**Effective hole mass and mean nearest-neighbour distance for a set of sheets that contain sulfur**

The table lists the effective hole mass and mean nearest-neighbour distance of 10 sheets that contain sulfur. All values were calculated with r2SCAN in GPAW.

```
crystal       hole mass (mₑ)  mean nearest-neighbour distance (Å)
WMo3Se2S6               2.86                               2.4242
Ge2SeS3                 0.35                               2.4267
Al4TeSe2S               0.26                               2.4346
WMo3Se6S2               0.56                               2.4691
PtSnSe2S2               0.42                               2.4742
Pt2SnTe3SeS2            0.57                               2.5271
SnS                     0.90                               2.5462
ZrS2                    0.28                               2.5682
HfSn2Se3S3              0.28                               2.5893
Sn2SeS3                 0.48                               2.5954
```

Sn2SeS3 has the largest mean nearest-neighbour distance in the table, 2.5954 Å. WMo3Se2S6 has the smallest mean nearest-neighbour distance, 2.4242 Å. Knowing the mean nearest-neighbour distance of a crystal here does not help predict its effective hole mass. The mean nearest-neighbour distance is almost equal for WMo3Se2S6 and Ge2SeS3, at 2.4242 Å and 2.4267 Å. The effective hole mass is not: 2.86 mₑ for WMo3Se2S6, 0.35 mₑ for Ge2SeS3.